**Table of crystals of space group C2 with their density, minimum direct gap and formation energy**

The table lists the density, minimum direct gap and formation energy of 12 crystals of space group C2, calculated with PBE in CP2K 2026.2. Compared with measurements, PBE usually gives slightly larger volumes and therefore slightly lower densities.

| crystal | density (g/cm³) | minimum direct gap (eV) | formation energy (eV/atom) |
|---|---|---|---|
| Ge3Sn3N8 | 6.0 | 0.5 | 0.288 |
| Si5Ge6Sn | 4.1 | 0.6 | 0.066 |
| Si11Ge | 2.6 | 0.8 | 0.008 |
| Nb2ZnCdS7 | 3.6 | 0.8 | −0.680 |
| SiGeSn2O8 | 3.8 | 2.5 | −1.605 |
| K2TaNbO6 | 4.6 | 3.7 | −2.545 |
| Ti2GeO6 | 2.8 | 3.7 | −2.494 |
| TiGe2O6 | 3.4 | 4.0 | −1.993 |
| Li4YTaO6 | 5.2 | 4.1 | −2.685 |
| ScAlSi2O7 | 3.4 | 4.6 | −2.936 |
| ZrHfO4 | 3.0 | 4.6 | −3.291 |
| YAlSi2O7 | 3.8 | 4.8 | −2.989 |

The formation energy ranges from −3.291 eV/atom for ZrHfO4 to 0.288 eV/atom for Ge3Sn3N8. The formation energy and the minimum direct gap tend to move in opposite directions: a higher formation energy usually comes with a smaller minimum direct gap.

The tendency does not hold for TiGe2O6 and K2TaNbO6. Although TiGe2O6 has a higher formation energy (−1.993 eV/atom against −2.545 eV/atom), its minimum direct gap is larger than that of K2TaNbO6 (4.0 eV against 3.7 eV). The 8 crystals that contain oxygen have a mean formation energy of −2.567 eV/atom, the others a mean of −0.080 eV/atom.